### Calculated volume per atom and formation energy for crystals of space group I4/mcm

Table of volume per atom and formation energy, calculated with LDA in VASP 6.6.1, covering 12 crystals of space group I4/mcm.

```
crystal  volume per atom (Å³)  formation energy (eV/atom)
InTlTe2                 30.36                      -0.309
TlS                     24.20                      -0.274
InS                     23.22                      -0.500
TiSb2                   20.57                      -0.481
GaS                     19.25                      -0.548
CsHF2                   16.47                      -2.518
Mg2Ni                   16.09                      -0.175
Al5Rh                   16.06                      -0.452
NbV4Si3                 13.21                      -0.534
SrHfO3                  13.10                      -3.815
KHF2                    12.13                      -2.528
EuTiO3                  11.25                      -3.639
```

Of all entries, Mg2Ni shows the highest formation energy (-0.175 eV/atom) and SrHfO3 the lowest (-3.815 eV/atom). The volume per atom broadly follows the formation energy: a higher formation energy usually comes with a larger volume per atom. The trend fails for Mg2Ni and InS. Although the formation energy of Mg2Ni is higher (-0.175 eV/atom, against -0.500 eV/atom), its volume per atom is smaller, at 16.09 Å³ against 23.22 Å³. Replacing one element by the next one down its group raises the formation energy each time: GaS -0.548 eV/atom, InS -0.500 eV/atom, TlS -0.274 eV/atom.